Band gaps of crystals that contain gallium

Calculated values of band gaps for 11 crystals that contain gallium are collected in the table. The calculations used HSE12s in VASP. The crystal structures were relaxed beforehand with another method, r2SCAN. Unlike the other columns, the mean atomic mass comes from the formula, not from the calculations.

```
crystal       structure  mean atomic mass (u)  band gap (eV)
GaAgTe2           I-42d                108.20          1.280
Ga4SbAs3           Amm2                 78.18          0.655
AlGaSbAs            R3m                 73.35          0.227
GaInAsN          Pmc2_1                 68.37          0.433
Ga2In2AsP3          R3m                 67.12          1.374
AgGaS2            I-42d                 60.43          2.434
GaInN2               Cm                 53.14          1.713
GaP         zinc blende                 50.35          2.231
La2AlGaO6           R-3                 47.05          6.059
Y2AlGaN4           P3m1                 41.32          2.686
Sc2AlGaN4          P3m1                 30.33          4.080
```

Of the crystals in the table, La2AlGaO6 has the largest band gap, 6.059 eV, and AlGaSbAs the smallest band gap, 0.227 eV. A tendency is clear: where the mean atomic mass is higher, the band gap is mostly smaller. GaAgTe2 runs against this: its mean atomic mass is higher than that of AlGaSbAs (108.20 u against 73.35 u), yet its band gap, 1.280 eV, is larger than the 0.227 eV of AlGaSbAs. The 4 crystals that contain arsenic have a mean band gap of 0.672 eV, the others one of 2.926 eV.